Computed maximum zone-centre phonon frequency without LO shift, formation energy, density and volume per atom across crystals of space group P6_3/mmc

Below are 7 crystals of space group P6_3/mmc with their maximum zone-centre phonon frequency without LO shift, formation energy, density and volume per atom, as calculated using GPAW 26.7.0 with LDA.

| crystal | max. phonon at Γ, no LO shift (cm⁻¹) | formation energy (eV/atom) | density (g/cm³) | volume per atom (Å³) |
|---|---|---|---|---|
| BAs | 851 | 0.44 | 4.06 | 17.52 |
| TaSi | 472 | 0.28 | 8.71 | 19.92 |
| NaAuSe | 163 | -0.53 | 7.69 | 21.52 |
| MoSe2 | 357 | -0.74 | 7.27 | 19.34 |
| ScInSe3 | 322 | -0.96 | 5.20 | 25.33 |
| ScInS3 | 426 | -1.24 | 3.87 | 21.99 |
| ScInO3 | 655 | -2.84 | 5.61 | 12.31 |

Of all entries, ScInSe3 has the largest volume per atom at 25.33 Å³, while ScInO3 has the smallest at 12.31 Å³. By and large, maximum zone-centre phonon frequency without LO shift decreases as volume per atom increases across these crystals. One exception: BAs has the larger volume per atom (17.52 Å³ against 12.31 Å³ for ScInO3), yet its maximum zone-centre phonon frequency without LO shift (851 cm⁻¹) is higher than that of ScInO3 (655 cm⁻¹).